Distance to the site's neighbours, change in volume per atom and density of states near the Fermi level in point defects in crystals that contain phosphorus

The table lists the distance to the site's neighbours, change in volume per atom and density of states near the Fermi level of 6 point defects in crystals that contain phosphorus, calculated with LDA in GPAW.

```
crystal,crystal structure,defect,mean distance to neighbours (Å),change in volume (%),DOS within 0.4 eV of the Fermi level (states/eV per atom)
TaNbAsP,Imm2,20% Ti,2.52,-0.387,0.29
MoP,P6_3/mmc,25% S,2.42,-0.091,0.43
ZnCdPF,P-6m2,"Ge-doped, cell of 32 atoms",2.45,1.088,0.13
Ga2SbP,R3m,12.5% Cd,2.59,1.201,0.15
SrIrP,P2_13,25% As,2.38,2.373,0.24
TaWMo3P5,P3m1,20% Se,2.57,2.545,0.49
```

TaWMo3P5 with 20% Se has the highest density of states near the Fermi level in the table (0.49 states/eV per atom), and Ge-doped ZnCdPF the lowest density of states near the Fermi level (0.13 states/eV per atom). No clear relation between density of states near the Fermi level and change in volume per atom is apparent in this table.